Aluminium vacancies: defect formation energy and density of states near the Fermi level

For each of 11 aluminium vacancies, defect formation energy and density of states near the Fermi level are given. These were obtained with r2SCAN, run in VASP.

```
crystal   crystal structure                                                      defect  defect formation energy (eV)  DOS within 0.4 eV of the Fermi level (states/eV per atom)
Nb6AlGa                Pm-3                                Al vacancy, cell of 31 atoms                          4.11                                                       1.20
CrAl                 P4/nmm                                Al vacancy, cell of 31 atoms                          2.56                                                       0.61
Nb2AlC             P6_3/mmc                                Al vacancy, cell of 31 atoms                          3.34                                                       0.43
TiAl6Mo                C2/m  Al vacancy (next to 8 Al, 3 Mo and 1 Ti), cell of 23 atoms                          2.21                                                       0.38
Zr5Al2C3               R-3m                                Al vacancy, cell of 29 atoms                          2.68                                                       0.37
Ta3Al5               P4/mmm        Al vacancy (next to 8 Al and 4 Ta), cell of 31 atoms                          1.08                                                       0.35
TiAl6W                 C2/m   Al vacancy (next to 8 Al, 2 Ti and 2 W), cell of 23 atoms                          1.81                                                       0.35
Al2Rh                P4/mmm                                Al vacancy, cell of 23 atoms                          1.72                                                       0.32
TaNb2Al9               Immm                  Al vacancy (site 4 of 4), cell of 35 atoms                          2.42                                                       0.30
ZrAl3                I4/mmm                  Al vacancy (site 1 of 3), cell of 31 atoms                          2.05                                                       0.30
NbAl6W                 Cmmm                  Al vacancy (site 2 of 3), cell of 31 atoms                          1.00                                                       0.14
```

Of all entries, the Al vacancy in Nb6AlGa has the highest defect formation energy (4.11 eV) and the Al vacancy in NbAl6W the lowest (1.00 eV). A higher density of states near the Fermi level mostly goes with a higher defect formation energy here. The trend is not followed by the Al vacancy in Ta3Al5 and the Al vacancy in TaNb2Al9. The density of states near the Fermi level of the Al vacancy in Ta3Al5 is higher (0.35 states/eV per atom, against 0.30 states/eV per atom for the Al vacancy in TaNb2Al9), while the defect formation energy of the Al vacancy in Ta3Al5, at 1.08 eV, is lower than the 2.42 eV of the Al vacancy in TaNb2Al9.

The defects carry no charge. Atoms are exchanged with the pure elements in the energies given.